**Computed elastic constant C12, elastic constant C44, shear modulus and lattice parameter a for crystals of space group Fd-3m that contain sulfur**

Below are the elastic constant C12, elastic constant C44, shear modulus and lattice parameter a of 7 crystals of space group Fd-3m that contain sulfur. All values come from calculations with PBEsol in VASP.

\begin{tabular}{lrrrr}
\hline
crystal & C12 (GPa) & C44 (GPa) & shear modulus (GPa) & a (Å) \\
\hline
TiS2 & 37.94 & 39.24 & 31.38 & 9.6118 \\
ZrS2 & 28.53 & 35.86 & 28.19 & 10.2949 \\
WS2 & 51.32 & 61.89 & 59.45 & 9.3060 \\
Pt3S4 & 110.49 & 45.61 & 49.28 & 9.9384 \\
CsAlS2 & 36.77 & 21.85 & 11.70 & 10.1128 \\
SnS2 & 28.67 & 34.67 & 27.13 & 10.3538 \\
HfS2 & 31.19 & 39.64 & 31.45 & 10.1903 \\
\hline
\end{tabular}

The highest elastic constant C44 in the table belongs to WS2 (61.89 GPa), the lowest to CsAlS2 (21.85 GPa). Every crystal takes the same place in the ranking by elastic constant C44 as in the ranking by shear modulus. For TiS2 39.24 GPa, ZrS2 35.86 GPa, HfS2 39.64 GPa, which differ only in one element taken further down its group, the elastic constant C44 shows no steady trend.